Computed band gaps for crystals of space group R-3 that contain oxygen

We computed the band gaps of 10 crystals of space group R-3 that contain oxygen at the PBE+D3(BJ) level in CP2K, and the table gathers the values. All structures were taken from an earlier relaxation with PBE. Unlike the calculated values, the mean atomic mass comes from the formula rather than from the calculations.

| crystal | mean atomic mass (u) | band gap (eV) |
|---|---|---|
| MgSiO3 | 20 | 5.72 |
| Al2O3 | 20 | 5.67 |
| KSbN2O8 | 26 | 2.18 |
| Ba2MgB6O12 | 26 | 5.22 |
| AlGaO3 | 29 | 3.68 |
| ZnGeO3 | 37 | 2.02 |
| NaSbO3 | 39 | 2.57 |
| KSbO3 | 42 | 2.57 |
| ZnSnO3 | 46 | 1.22 |
| GaInO3 | 47 | 1.42 |

Broadly, where the mean atomic mass is higher, the band gap is smaller. The trend does not hold for KSbO3 and ZnGeO3. Although the mean atomic mass of KSbO3 is higher (42 u versus 37 u), its band gap (2.57 eV) is larger than that of ZnGeO3 (2.02 eV). The band gap ranges from 1.22 eV for ZnSnO3 to 5.72 eV for MgSiO3.